Here we list formation energy and effective electron mass for 17 crystals that contain oxygen. The calculations used PBE and were run in VASP 6.6.1.

| crystal | structure | formation energy (eV/atom) | electron mass (mₑ) |
|---|---|---|---|
| KCuO | P4/mmm | -0.889 | 0.54 |
| KNaO | half-Heusler | -1.044 | 0.36 |
| Na4SiGeSO5 | Cm | -1.822 | 0.45 |
| Mg2ZnCdO4 | Amm2 | -1.897 | 0.26 |
| Na2Li2B2O5 | P1 | -2.184 | 0.59 |
| Al2GaInSiO8 | Cm | -2.326 | 0.37 |
| Mg4NbInO8 | I-4 | -2.406 | 0.42 |
| RbHf2AlSO5 | Pmmm | -2.485 | 0.47 |
| ZrHfPb2O6 | I4mm | -2.538 | 0.33 |
| VAlO4 | P6_3mc | -2.676 | 2.98 |
| RbAlSiO4 | P6_3 | -2.793 | 0.46 |
| BaZr2PbO6 | Pmm2 | -2.894 | 0.69 |
| LaYAl2O6 | I-42m | -3.294 | 0.66 |
| ZrHf2TiO8 | P-4m2 | -3.313 | 1.32 |
| Ba2CaHf3O9 | Amm2 | -3.341 | 0.60 |
| La4Lu2ScAlO12 | Cm | -3.390 | 2.59 |
| Sc2O3 | Ia-3 | -3.560 | 1.14 |

KCuO has the highest formation energy in the table, -0.889 eV/atom. Sc2O3 has the lowest formation energy, -3.560 eV/atom. In most cases, the effective electron mass is smaller where the formation energy is higher. This is a tendency, not a rule. KCuO is an exception. Its formation energy is higher than that of ZrHfPb2O6 (-0.889 eV/atom against -2.538 eV/atom). Yet its effective electron mass is larger: 0.54 mₑ against 0.33 mₑ. For the 3 crystals that contain sodium, the formation energy averages -1.683 eV/atom. For the remaining crystals it averages -2.700 eV/atom. The formation energy is almost equal for Ba2CaHf3O9 and La4Lu2ScAlO12, at -3.341 eV/atom and -3.390 eV/atom. The effective electron mass is not: 0.60 mₑ for Ba2CaHf3O9, 2.59 mₑ for La4Lu2ScAlO12.